### Crystals that contain magnesium and their minimum direct gaps

SCAN calculations performed in VASP provide the minimum direct gaps of the 14 crystals that contain magnesium collected here. Prior to these calculations, all structures were relaxed with PBE. The mean atomic mass listed in the table is obtained from the formula and does not depend on the calculations.

```
crystal	minimum direct gap (eV)	mean atomic mass (u)
MgSiO3 (R3c)	5.9	20.08
MgCO3 (Pnma)	5.3	16.86
MgZnAl4O8 (F-43m)	4.9	23.26
MgC2 (I4/mmm)	3.9	16.11
LaMg2NbO6 (C2/m)	3.5	37.64
MgHfO3 (I4/mcm)	2.7	50.16
MgZnO2 (Cm)	2.3	30.42
MgAl2N2 (R-3m)	1.9	21.26
Mg4ZnTe3S2 (R3m)	1.7	60.95
MgCdSe2 (P3m1)	1.7	73.66
MgZn2CdTe4 (Pm)	1.5	97.23
Mg2Cd3Te4S (Cm)	1.5	92.83
Mg2ZnCdO4 (P3m1)	1.1	36.30
Mg6SiGeSn (Imm2)	0.4	40.58
```

- With 5.9 eV, MgSiO3 has the largest minimum direct gap of all entries, whereas the minimum direct gap of Mg6SiGeSn, 0.4 eV, is the smallest.
- A higher mean atomic mass is, for most entries, accompanied by a smaller minimum direct gap.
- Mg4ZnTe3S2 and Mg2ZnCdO4 run counter to this tendency. With 60.95 u, Mg4ZnTe3S2 has a higher mean atomic mass than Mg2ZnCdO4 with 36.30 u, but a larger minimum direct gap: 1.7 eV compared with 1.1 eV.
- Averaged over the 7 crystals that contain oxygen, the minimum direct gap is 3.7 eV. For the remaining crystals the mean is 1.8 eV.